### Table of mean nearest-neighbour distance, degree of spin polarisation near the Fermi level, maximum atomic spin moment and density of states near the Fermi level for crystals that contain iron

For 17 crystals that contain iron, the mean nearest-neighbour distance, degree of spin polarisation near the Fermi level, maximum atomic spin moment and density of states near the Fermi level were calculated with PBE using GPAW 26.7.0, and the results are collected below.

| crystal | structure | mean nearest-neighbour distance (Å) | degree of spin polarisation (%) | max. spin moment of an atom (μB) | DOS within 0.2 eV of the Fermi level (states/eV per atom) |
|---|---|---|---|---|---|
| Fe3N | P6_322 | 1.912 | 47.7 | 2.101 | 0.8 |
| SrFeC2N | P4/mmm | 2.087 | 48.6 | 0.274 | 0.8 |
| MnFe2NiB2 | Fmm2 | 2.154 | 8.7 | 2.192 | 0.6 |
| Fe2NiPtB2 | Fmm2 | 2.202 | 29.8 | 2.150 | 0.7 |
| Zr2FeB2 | P4/mbm | 2.222 | 0.7 | 0.487 | 0.4 |
| Nb2FeCoS2 | Pm | 2.351 | 10.4 | 2.388 | 0.9 |
| CrFeAs2 | P-3m1 | 2.448 | 40.4 | 2.385 | 0.6 |
| Mn2FeNi | P4/mmm | 2.477 | 35.4 | 3.404 | 0.9 |
| Cr3Fe3Bi2 | P-6m2 | 2.485 | 11.2 | 2.364 | 1.0 |
| FeCo7 | Pmm2 | 2.487 | 65.2 | 2.466 | 1.0 |
| Mn2FeGe | Ama2 | 2.500 | 12.7 | 1.705 | 0.8 |
| FeCo3Ni3Pd | P4mm | 2.509 | 70.9 | 2.710 | 1.2 |
| CdFeCo2 | P4/mmm | 2.522 | 54.0 | 2.691 | 0.9 |
| Fe6SiGe | P4/mmm | 2.537 | 61.2 | 2.156 | 0.7 |
| Fe3Co | Cu3Au type | 2.553 | 66.2 | 2.585 | 1.3 |
| CdFeCo2 | Heusler | 2.582 | 59.7 | 2.754 | 1.0 |
| Fe3Pd5 | Pmm2 | 2.647 | 63.3 | 3.018 | 0.8 |

- The maximum atomic spin moment is usually larger where the mean nearest-neighbour distance is larger.
- Compared with Mn2FeNi, Fe6SiGe has a larger mean nearest-neighbour distance (2.537 Å versus 2.477 Å) and yet a smaller maximum atomic spin moment (2.156 μB versus 3.404 μB).
- Values of maximum atomic spin moment range from 0.274 μB for SrFeC2N to 3.404 μB for Mn2FeNi.
- Fe2NiPtB2 and Zr2FeB2 have nearly the same mean nearest-neighbour distance, 2.202 Å and 2.222 Å, but their maximum atomic spin moment differs clearly, 2.150 μB against 0.487 μB.
- A mean maximum atomic spin moment of 1.610 μB holds for the 3 crystals that contain boron, compared with 2.357 μB for the remaining ones.